Results for crystals that contain oxygen: formation energy and mean nearest-neighbour distance

For 7 crystals that contain oxygen, the formation energy and mean nearest-neighbour distance were calculated with SevenNet-0 using SevenNet, and the results are given below. The mean atomic mass followed from the formula and was not part of the calculated results.

| crystal | mean atomic mass (u) | formation energy (eV/atom) | mean nearest-neighbour distance (Å) |
|---|---|---|---|
| MgSnO2 (Pm) | 44 | -1.83 | 2.034 |
| Ca2ScRuO6 (C2/m) | 32 | -2.49 | 2.058 |
| InCuO (Pma2) | 65 | -0.54 | 1.966 |
| Sr2MgSn2O7 (P-42_1m) | 46 | -2.20 | 2.064 |
| BaSrCu4O4 (I-4m2) | 54 | -1.38 | 1.991 |
| ZrSi3O8 (R3m) | 25 | -2.86 | 1.648 |
| LiTaO3 (P4/mbm) | 47 | -2.66 | 2.067 |

As a tendency, the mean atomic mass was higher for crystals with a higher formation energy. Against this tendency, the mean atomic mass of MgSnO2 (44 u) was lower than that of LiTaO3 (47 u), even though its formation energy was higher (-1.83 eV/atom against -2.66 eV/atom). The calculated formation energy was highest for InCuO (-0.54 eV/atom) and lowest for ZrSi3O8 (-2.86 eV/atom). The calculations did not settle whether every crystal listed can be made. Some are known only on paper.